Calculated values of distance to the site's neighbours, gap between filled and empty levels and change in volume per atom for point defects in crystals that contain oxygen

The following table gives the distance to the site's neighbours, gap between filled and empty levels and change in volume per atom for 9 point defects in crystals that contain oxygen. These values come from r2SCAN calculations carried out in VASP.

```
crystal  crystal structure                      defect  mean distance to neighbours (Å)  gap between filled and empty levels (eV)  change in volume (%)
SrCO3                 R-3c  Mg-doped, cell of 40 atoms                            2.157                                      5.00                −6.238
Ga4GeO8               C2/m  Al-doped, cell of 26 atoms                            1.927                                      3.15                −1.499
TiVO3                  R3c  Mg-doped, cell of 40 atoms                            2.071                                      0.45                −0.103
BaTiO3                P4mm  Rb-doped, cell of 40 atoms                            2.893                                      0.00                 1.023
ZnO            zinc blende  Ge-doped, cell of 32 atoms                            1.941                                      0.44                 1.610
PbO2                  Pa-3   S-doped, cell of 48 atoms                            2.540                                      0.07                 1.748
ScTaO4               I-4m2                     12.5% F                            2.213                                      0.00                 2.247
HfO2                P2_1/c   Y-doped, cell of 24 atoms                            2.270                                      0.00                 2.826
KAlSiO4               P31c  In-doped, cell of 42 atoms                            2.007                                      0.00                 4.540
```

A larger change in volume per atom is, in most cases, accompanied by a smaller gap between filled and empty levels. Compared with Rb-doped BaTiO3, S-doped PbO2 has a larger change in volume per atom (1.748 % against 1.023 %) but a larger gap between filled and empty levels (0.07 eV against 0.00 eV), contrary to the trend.